# Computed lattice parameter c and volume per atom of crystals of space group P2_1/c that contain nitrogen

The calculations covered 11 crystals of space group P2_1/c that contain nitrogen. They were done in UPET with PET-MAD-S 1.6. The table records the lattice parameter c and volume per atom for each. The results did not tell us which crystals can be made. Some of them exist only on paper.

| crystal | c (Å) | volume per atom (Å³) |
|---|---|---|
| LiScBr2N2 | 7.5786 | 23.59 |
| ZnSiN2 | 5.2579 | 10.82 |
| BeInN | 5.8552 | 13.69 |
| BeCuN | 5.6119 | 9.95 |
| TaNO | 5.1864 | 10.69 |
| BeAgN | 5.5840 | 11.56 |
| LiScI2N2 | 8.1382 | 28.39 |
| LiScN2Cl2 | 7.0452 | 20.38 |
| TaSeN | 5.4979 | 14.71 |
| ZnGeN2 | 5.4711 | 11.95 |
| NbNO | 5.1838 | 10.76 |

A larger volume per atom generally went with a larger lattice parameter c. This was a tendency, not a strict rule. The tendency failed for ZnSiN2 and BeCuN. ZnSiN2 had a larger volume per atom (10.82 Å³ against 9.95 Å³). But its lattice parameter c of 5.2579 Å was smaller than the 5.6119 Å of BeCuN. The lattice parameter c was largest for LiScI2N2 (8.1382 Å) and smallest for NbNO (5.1838 Å). The 3 crystals that contain scandium had a mean lattice parameter c of 7.5873 Å. The others averaged 5.4560 Å.